# Results for crystals that contain magnesium: minimum optical phonon frequency and formation energy

This table holds calculated minimum optical phonon frequency and formation energy for 7 crystals that contain magnesium. The calculations were done in the unnamed code at the r2SCAN level.

\begin{tabular}{lrrr}
\hline
crystal & structure & min. optical phonon at Γ (cm⁻¹) & formation energy (eV/atom) \\
\hline
Mg2C & antifluorite & 381.3 & 0.1246 \\
MgZnSe2 & R3m & 42.1 & -1.1427 \\
MgZnS2 & R3m & 58.7 & -1.3167 \\
Mg2ZnCdO4 & P3m1 & 50.5 & -2.1008 \\
MgSO4 & Cmcm & 105.8 & -2.1016 \\
MgZnO2 & R3m & 74.6 & -2.2271 \\
MgF2 & rutile & 84.5 & -3.8348 \\
\hline
\end{tabular}

Sorting the crystals by formation energy does not bring the minimum optical phonon frequency into any recognisable order. Along MgZnO2 -2.2271 eV/atom, MgZnS2 -1.3167 eV/atom, MgZnSe2 -1.1427 eV/atom, where only one element moves down its group, the formation energy rises step by step.